A table of Fermi velocity, density, formation energy and density of states near the Fermi level for crystals of space group R3m

What follows is a table of 9 crystals of space group R3m with their Fermi velocity, density, formation energy and density of states near the Fermi level, each value calculated with r2SCAN in the unnamed plane-wave code.

| crystal | mean Fermi velocity (×10⁵ m/s) | density (g/cm³) | formation energy (eV/atom) | DOS within 0.2 eV of the Fermi level (states/eV per atom) |
|---|---|---|---|---|
| TiWC | 2.6 | 10.688 | -0.4423 | 0.650 |
| LiTiO2 | 3.8 | 3.882 | -2.7630 | 0.395 |
| ZrNbC | 4.1 | 6.954 | -0.6267 | 0.633 |
| Hf2PC | 4.1 | 8.563 | -0.6344 | 0.459 |
| ZrTiN2 | 4.4 | 5.104 | -1.5890 | 0.384 |
| ZrAgS2 | 4.8 | 5.606 | -1.1625 | 0.392 |
| HfTiN2 | 5.0 | 7.935 | -1.6187 | 0.357 |
| TaWC | 5.4 | 15.901 | -0.2725 | 0.467 |
| CuAgSn | 9.8 | 8.753 | 0.2337 | 0.317 |

The density ranges from 3.882 g/cm³ for LiTiO2 up to 15.901 g/cm³ for TaWC. The formation energy follows the density fairly well, in the sense that crystals whose density is higher mostly have a higher formation energy too. Not every pair fits, though. HfTiN2 has a density of 7.935 g/cm³ and ZrAgS2 one of 5.606 g/cm³, so HfTiN2 is the one with the higher density, and still its formation energy of -1.6187 eV/atom is lower than the -1.1625 eV/atom of ZrAgS2. The 4 crystals that contain carbon have a mean density of 10.527 g/cm³, while the others average 6.256 g/cm³.